Selected crystals of space group P6_3/mmc and their calculated elastic constant C33, volume per atom and elastic constant C13

Listed below are 14 crystals of space group P6_3/mmc together with their elastic constant C33, volume per atom and elastic constant C13. These quantities were computed with PET-OMAD-S, and the calculations were run in UPET 0.3.1.

```
crystal  C33 (GPa)  volume per atom (Å³)  C13 (GPa)
K3P           33.0                34.139        5.0
KSnP          27.5                30.545        6.8
Pb2Bi         85.6                30.434       24.2
KLiTe         18.8                30.230        9.5
Na3P          59.7                23.180        6.1
Mg2Sn         73.3                22.410       26.9
MgGa2P2      130.9                19.020       36.6
InAu2        165.2                18.656       81.5
InSiB         67.2                17.067       20.3
Au           194.8                16.945      139.5
LiZn3        139.8                13.494       31.4
AlW2N        408.3                12.633      167.8
GaAuO2       436.6                11.948      108.6
NaNbO2       219.9                10.870       66.0
```

The volume per atom ranges from 10.870 Å³ for NaNbO2 to 34.139 Å³ for K3P. As a rule, though with some deviations, the crystals whose volume per atom is larger are those whose elastic constant C33 is lower. K3P and KLiTe do not follow the tendency. The volume per atom is 34.139 Å³ for K3P and 30.230 Å³ for KLiTe, so larger for K3P, while the elastic constant C33 of K3P (33.0 GPa) is higher than that of KLiTe (18.8 GPa). A comparison of averages gives a mean volume per atom of 31.638 Å³ for the 3 crystals that contain potassium, against 17.878 Å³ for all other entries.